## Table of density of states near the Fermi level, mean nearest-neighbour distance and density for crystals that contain nitrogen

Listed are 9 crystals that contain nitrogen with their density of states near the Fermi level, mean nearest-neighbour distance and density, as calculated by r2SCAN in VASP 6.6.1. Mean atomic masses are given for reference and were obtained from the formulae, not from the calculations.

```
crystal           DOS within 0.2 eV of the Fermi level (states/eV per atom)  mean nearest-neighbour distance (Å)  mean atomic mass (u)  density (g/cm³)
Si4CN3 (Cmmm)                                                          0.23                                 2.07                 20.80             3.80
Zr3TiN4 (Pm-3m)                                                        0.39                                 2.26                 47.20             6.79
Ga3AsN2 (P3m1)                                                         0.09                                 2.03                 52.02             5.85
AlInAsN (Pmm2)                                                         0.22                                 2.14                 57.68             5.25
Zr2HfMoC2N2 (Cm)                                                       0.45                                 2.24                 63.62             8.54
HfTiSnN3 (I4mm)                                                        0.34                                 2.20                 64.51             9.16
Hf2Nb2CN3 (R-3m)                                                       0.33                                 2.23                 74.60            10.92
WMoN (P2/m)                                                            0.53                                 2.15                 97.93            13.48
Ta4N (Pm-3m)                                                           0.60                                 2.32                147.56            15.65
```

Values of the density range from 3.80 g/cm³ for Si4CN3 to 15.65 g/cm³ for Ta4N. Crystals with a higher mean atomic mass tend to have a higher density as well, though not without exceptions.

The tendency does not hold for AlInAsN compared with Zr3TiN4. With mean atomic mass values of 57.68 u and 47.20 u, their densities are 5.25 g/cm³ and 6.79 g/cm³, so the density of AlInAsN is lower. Since density equals mean atomic mass over volume per atom, the larger volume per atom of AlInAsN (18.23 Å³, compared with 11.55 Å³ for Zr3TiN4) makes it the less dense crystal, even though its atoms are heavier.